Young's modulus, elastic constant C11 and density of states near the Fermi level across crystals that contain nitrogen, as calculated

For 8 crystals that contain nitrogen, the Young's modulus, elastic constant C11 and density of states near the Fermi level were calculated with revPBE in SIESTA 5.4.2, and the table gathers the results.

```
crystal  structure  Young's modulus (GPa)  C11 (GPa)  DOS within 0.2 eV of the Fermi level (states/eV per atom)
AlMoN2       P-3m1                    478     539.17                                                       0.30
Zr4HfN5       I4/m                    358     471.79                                                       0.35
RuMoN2       P-3m1                    283     390.28                                                       0.90
ZrHfN2      P4/mmm                    361     428.75                                                       0.32
Mg4N         Pm-3m                     96      93.83                                                       0.38
TiN      rock salt                    442     548.59                                                       0.44
Al2PN        P-4m2                    158     196.62                                                       0.07
TiMoN2       P-3m1                    505     511.19                                                       0.31
```

The highest density of states near the Fermi level in the table belongs to RuMoN2, at 0.90 states/eV per atom, and the lowest density of states near the Fermi level to Al2PN, at 0.07 states/eV per atom. There is no obvious trend linking Young's modulus to density of states near the Fermi level among these crystals.